## Table of minimum direct gaps for crystals that contain tin

For 14 crystals that contain tin, I calculated the minimum direct gaps with HSE06 in the unnamed plane-wave code, and the results are in the table below. For the geometries, I used structures relaxed with PBE+D3(BJ). The mean atomic mass in the table is not a calculated result. It follows directly from the formula.

```json
[
  {"crystal": "CdSnO2", "structure": "Imma", "minimum direct gap (eV)": 1.54, "mean atomic mass (u)": 65.78},
  {"crystal": "Sn3SeS5", "structure": "P3m1", "minimum direct gap (eV)": 1.98, "mean atomic mass (u)": 66.16},
  {"crystal": "PtSnSe2S2", "structure": "Pm", "minimum direct gap (eV)": 1.09, "mean atomic mass (u)": 89.31},
  {"crystal": "Sn3Se4S2", "structure": "P-3m1", "minimum direct gap (eV)": 1.58, "mean atomic mass (u)": 81.79},
  {"crystal": "ZrSnS4", "structure": "P-3m1", "minimum direct gap (eV)": 2.34, "mean atomic mass (u)": 56.36},
  {"crystal": "Sn2Se3S", "structure": "P3m1", "minimum direct gap (eV)": 1.58, "mean atomic mass (u)": 84.40},
  {"crystal": "SnPbO3", "structure": "Cmcm", "minimum direct gap (eV)": 3.15, "mean atomic mass (u)": 74.78},
  {"crystal": "MgSnO2", "structure": "P4mm", "minimum direct gap (eV)": 2.86, "mean atomic mass (u)": 43.75},
  {"crystal": "TiSn2Se3S3", "structure": "P3m1", "minimum direct gap (eV)": 1.07, "mean atomic mass (u)": 68.71},
  {"crystal": "Sn3Se4S2", "structure": "C2/m", "minimum direct gap (eV)": 1.68, "mean atomic mass (u)": 81.79},
  {"crystal": "PtSnSe2S2", "structure": "P2/m", "minimum direct gap (eV)": 1.16, "mean atomic mass (u)": 89.31},
  {"crystal": "ZnSnO2", "structure": "Imma", "minimum direct gap (eV)": 2.69, "mean atomic mass (u)": 54.02},
  {"crystal": "MgSnO2", "structure": "Pm", "minimum direct gap (eV)": 2.92, "mean atomic mass (u)": 43.75},
  {"crystal": "Zr2TiSnN4Cl4", "structure": "Fmm2", "minimum direct gap (eV)": 2.38, "mean atomic mass (u)": 45.57}
]
```

On the whole, the mean atomic mass falls as the minimum direct gap rises in this table. Compare Sn2Se3S with TiSn2Se3S3. The minimum direct gap of Sn2Se3S is larger (1.58 eV against 1.07 eV), and still its mean atomic mass of 84.40 u is higher than that of TiSn2Se3S3, which is 68.71 u. Averaged over the 7 crystals that contain selenium, the minimum direct gap comes to 1.45 eV. For the rest it is 2.55 eV.